# Calculated elastic constant C11 and mean nearest-neighbour distance for crystals that contain zirconium

The following table covers 16 crystals that contain zirconium. It shows their calculated elastic constant C11 and mean nearest-neighbour distance, obtained with MACE-MPA-0 in MACE 0.3.16.

```
crystal	C11 (GPa)	mean nearest-neighbour distance (Å)
ZrHfTiSiO8 (I-4)	331.7	1.831
Zr2HfSiO8 (I-4)	318.3	1.896
La4ZrSi2O12 (R-3)	296.9	1.972
ZrTiSnPbO6 (R3m)	197.8	2.044
ZrHfSnPb3O9 (P3m1)	225.9	2.139
Ca2ZrTiO6 (P4/mmm)	280.6	2.144
ZrSO (P2_13)	204.2	2.266
Ba2ZrHfO6 (P4/mmm)	293.6	2.281
ZrNiSi4 (R-3m)	162.8	2.399
ZrNiRuSi2 (I-4m2)	273.4	2.454
BaZrS3 (P3m1)	45.7	2.693
ZrZn2Ga (P4/mmm)	200.9	2.849
ZrSe2 (fluorite)	105.7	2.853
Zr5Bi3P (P6_3/mcm)	207.3	2.856
CaMg4Zr (P-6m2)	80.7	3.010
YZr2Hf (P3m1)	141.3	3.185
```

On the whole, a larger mean nearest-neighbour distance goes with a lower elastic constant C11 in this table. A few crystals may not follow this. ZrNiRuSi2 and ZrTiSnPbO6 go against this tendency. ZrNiRuSi2 has the larger mean nearest-neighbour distance of the two (2.454 Å and 2.044 Å), but its elastic constant C11 of 273.4 GPa is higher than that of ZrTiSnPbO6, which is 197.8 GPa. These results come from calculations alone. They do not show that all of the crystals can be made, and some have only ever existed on paper.